Calculated band gap, mean nearest-neighbour distance and electron affinity of films that contain hafnium

The 9 films that contain hafnium considered here were each calculated with PBEsol, using the unnamed code, and their band gap, mean nearest-neighbour distance and electron affinity are collected in the table.

| crystal | crystal structure | film | band gap (eV) | mean nearest-neighbour distance (Å) | electron affinity (eV) |
|---|---|---|---|---|---|
| HfTiSe4(010) | Pc | 12.9 Å | 0.6 | 2.56 | 5.19 |
| HfPtSn2Te8(110) | – | 11 Å, Hf at the surface | 0.3 | 2.75 | 4.60 |
| Hf2CoCuGe2(11-20) | R3m | 4.1 Å | 0.2 | 2.39 | 3.94 |
| La2MgHfSO5(11-20) | – | 11 Å, S at the surface | 3.1 | 2.13 | 3.93 |
| ThHfAg2P2O2(100) | – | 8 Å, Hf at the surface | 0.2 | 2.32 | 3.77 |
| HfTiO4(001) | C2/m | 7.2 Å | 2.9 | 1.92 | 3.33 |
| KLaHf2O6(100) | I-42m | 8.5 Å | 3.6 | 2.11 | 2.29 |
| SrHfO3(001) | Pnma | 8.6 Å | 3.6 | 2.10 | 2.22 |
| ZrHfO4(010) | Pmmn | 5.4 Å | 2.5 | 2.06 | 2.19 |

Of all entries, HfTiSe4(010) has the largest electron affinity and ZrHfO4(010) the smallest electron affinity, at 5.19 eV and 2.19 eV respectively. A positive relation between mean nearest-neighbour distance and electron affinity is apparent. Crystals whose mean nearest-neighbour distance is larger generally have a larger electron affinity, though not in every case.

One departure from the trend concerns SrHfO3(001) and HfTiO4(001). With 2.10 Å against 1.92 Å, SrHfO3(001) has the larger mean nearest-neighbour distance, but its electron affinity (2.22 eV) is smaller than that of HfTiO4(001) (3.33 eV). Averaged over the 6 crystals that contain oxygen, the electron affinity is 2.96 eV. The remaining crystals average 4.58 eV. La2MgHfSO5(11-20) and SrHfO3(001) have nearly the same mean nearest-neighbour distance (2.13 Å and 2.10 Å), yet their electron affinity values differ clearly, at 3.93 eV against 2.22 eV.